## The ionisation energy, band gap and electron affinity of single layers that contain iodine

We report the calculated ionisation energy, band gap and electron affinity of 9 single layers that contain iodine. All values come from HSE06@PBE runs in GPAW 26.7.0. Prior relaxation of the structures used rev-vdW-DF2.

```
crystal   ionisation energy (eV)  band gap (eV)  electron affinity (eV)
TlI                        5.688           3.41                    2.28
InI                        5.259           2.86                    2.39
GeI2                       6.249           2.87                    3.37
PbI2                       6.803           3.25                    3.55
GeSnPI                     5.422           1.52                    3.90
PbIF                       7.117           3.13                    3.99
Ge2IN                      5.438           1.36                    4.07
LiAgReI6                   6.383           1.79                    4.59
TlAuI4                     6.448           1.37                    5.08
```

- The largest electron affinity belongs to TlAuI4 (5.08 eV), the smallest to TlI (2.28 eV).
- In most cases, the electron affinity is smaller where the band gap is larger.
- The trend does not hold for PbI2 and InI. Although the band gap of PbI2 is larger (3.25 eV versus 2.86 eV), its electron affinity, 3.55 eV, is larger than that of InI, 2.39 eV.